The following table gathers the work function and density of states near the Fermi level of 7 films with (111) faces that contain silicon. All values come from calculations with PBE, carried out in CP2K. Before these calculations were made, the crystal structures had been relaxed with a different method, PBEsol.

```
crystal         crystal structure                     film  work function (eV)  DOS within 0.2 eV of the Fermi level (states/eV per atom)
Ti2Co3Si4(111)                  –   9 Å, Ti at the surface               2.573                                                        0.8
TaCo2Si3(111)                   –  12 Å, Ta at the surface               3.538                                                        0.3
Ta2Co3Si4(111)                  –   9 Å, Ta at the surface               3.608                                                        0.5
Co3Cu2Si4(111)                  –   9 Å, Cu at the surface               4.341                                                        0.4
NiSi2(111)               fluorite                    9.3 Å               4.459                                                        0.3
Co2CuSi3(111)                   –  12 Å, Cu at the surface               4.585                                                        0.5
CoSi2(111)               fluorite                    6.2 Å               5.165                                                        0.6
```

The density of states near the Fermi level does not appear to follow the work function in any clear way across this table.